**Calculated values of formation energy and band gap across crystals of space group P-6m2 that contain oxygen**

Below we give the formation energy and band gap for 8 crystals of space group P-6m2 that contain oxygen, as calculated with r2SCAN in GPAW. The mean atomic mass does not come from the calculations but follows directly from the formula.

| crystal | mean atomic mass (u) | formation energy (eV/atom) | band gap (eV) |
|---|---|---|---|
| In2CdGeO6 | 51.07 | −1.4778 | 0.0 |
| In2CdSiO6 | 46.61 | −1.6883 | 0.0 |
| In2CuGeO6 | 46.18 | −1.4283 | 0.0 |
| CsCdHCO3 | 43.76 | −1.1891 | 1.2 |
| RbCdHCO3 | 36.98 | −1.2662 | 1.6 |
| KCdHCO3 | 30.36 | −1.3203 | 2.0 |
| TiSiO4 | 23.32 | −3.0327 | 4.4 |
| Al2CO | 20.49 | −1.3679 | 2.5 |

Along the series KCdHCO3 2.0 eV, RbCdHCO3 1.6 eV, CsCdHCO3 1.2 eV, only one element changes, moving down a group, and the band gap falls at each step. The band gap and the mean atomic mass run in opposite directions: where the band gap is larger, the mean atomic mass is usually lower. Compared with Al2CO, TiSiO4 has a larger band gap (4.4 eV against 2.5 eV), yet a higher mean atomic mass (23.32 u against 20.49 u), contrary to the trend.